Calculated minimum direct gap and density are given for 16 crystals of two elements. The calculations were done with PBE in GPAW 26.7.0.

```
crystal           minimum direct gap (eV)  density (g/cm³)
Si5Ge7 (P3)                           0.2            4.018
Si7Sn (Pm)                            0.2            2.959
SnC3 (P-4m2)                          0.6            6.193
AlSb (wurtzite)                       1.0            4.110
Nb2O5 (I4/mmm)                        1.0            3.326
BiS2 (C2/m)                           1.3            5.914
InI (rock salt)                       1.3            4.640
Na2O (P6_3/mmc)                       1.6            2.505
Li3As (P6_3/mmc)                      1.7            2.445
Au2S (Pn-3m)                          1.8            9.162
BaO2 (Cmcm)                           2.7            4.345
GeC (wurtzite)                        2.7            5.722
Ta2O5 (C2/m)                          3.3            5.648
NaC (I4_1/acd)                        3.5            1.615
SrI2 (Pnma)                           3.8            4.208
LiCl (CsCl type)                      5.2            2.011
```

In this table, no clear relation is seen between density and minimum direct gap. The density ranges from 1.615 g/cm³ for NaC to 9.162 g/cm³ for Au2S.